Worked example: formation energy, density and band gap of crystals of space group Amm2 that contain sulfur

We start from a table of 15 crystals of space group Amm2 that contain sulfur. For each one it gives the formation energy, density and band gap, as calculated with PBE in the unnamed code.

| crystal | formation energy (eV/atom) | density (g/cm³) | band gap (eV) |
|---|---|---|---|
| K5LiS6 | -0.89 | 1.8 | 1.3 |
| Rb5LiS6 | -0.86 | 2.5 | 1.4 |
| Cs5LiS6 | -0.88 | 2.9 | 1.4 |
| Mg3CdSeS3 | -1.20 | 3.0 | 1.9 |
| Zr3TiS8 | -1.24 | 4.0 | 0.5 |
| ZrHfTi2S8 | -1.13 | 4.4 | 0.2 |
| MnCdCu4Sn2S8 | -0.42 | 4.5 | 0.0 |
| Zn3CdSeS3 | -0.72 | 4.5 | 1.0 |
| Zn2Cd2SeS3 | -0.70 | 4.6 | 1.0 |
| Ge4Sn2TeSeS4 | -0.23 | 4.9 | 0.6 |
| CaTi2PbSO5 | -2.45 | 5.0 | 1.8 |
| Cd4Sn2TeSeS4 | -0.42 | 5.8 | 0.0 |
| Ti2Pb2SO5 | -2.07 | 6.5 | 1.7 |
| ZnPt3S5O | -0.37 | 7.5 | 0.0 |
| Hg4Sn2TeSeS4 | -0.16 | 7.7 | 0.0 |

Crystals with a higher formation energy mostly have a smaller band gap. Not every pair follows this. Although Rb5LiS6 has a higher formation energy than Zr3TiS8 (-0.86 eV/atom against -1.24 eV/atom), its band gap is larger (1.4 eV against 0.5 eV). Another exception is found when we compare Zn3CdSeS3 with ZrHfTi2S8. The formation energy of Zn3CdSeS3 is higher, -0.72 eV/atom against -1.13 eV/atom, but its band gap is larger: 1.0 eV for Zn3CdSeS3 and 0.2 eV for ZrHfTi2S8. If we separate the 4 crystals that contain tin from the rest, the mean band gap is 0.1 eV for the first group and 1.1 eV for the second. Calculated band gaps from PBE are generally smaller than measured band gaps.